## Single layers compared by ionisation energy and electron affinity

Below are 14 single layers with their ionisation energy and electron affinity, each calculated with PBE using VASP 6.6.1. Before these calculations, each structure was relaxed with PBEsol.

| crystal | ionisation energy (eV) | electron affinity (eV) |
|---|---|---|
| AlHO2 | 5.72 | 1.447 |
| Ge2SeS | 4.35 | 3.239 |
| AlB3P2N2 | 5.26 | 3.635 |
| GaSe | 5.83 | 3.721 |
| PbI2 | 6.29 | 3.755 |
| CrGeTe3 | 4.80 | 4.607 |
| SbBrO | 6.36 | 4.626 |
| PtSnSe2S2 | 5.41 | 4.650 |
| WMoSe4 | 4.98 | 4.958 |
| Na2ReI4Br2 | 6.03 | 5.076 |
| SnS2 | 6.74 | 5.127 |
| Zr3SeS5 | 6.19 | 5.237 |
| CdGeBr6 | 6.90 | 5.298 |
| GeSnO4 | 8.42 | 5.415 |

- Crystals with a larger electron affinity mostly have a higher ionisation energy.
- Compare CrGeTe3 and AlHO2: the electron affinity is 4.607 eV against 1.447 eV, the ionisation energy 4.80 eV against 5.72 eV, so CrGeTe3 combines a larger electron affinity with an ionisation energy that is lower.
- Likewise, WMoSe4 has a larger electron affinity than GaSe (4.958 eV against 3.721 eV), while its ionisation energy is lower: 4.98 eV against 5.83 eV.
- The electron affinity ranges from 1.447 eV for AlHO2 to 5.415 eV for GeSnO4.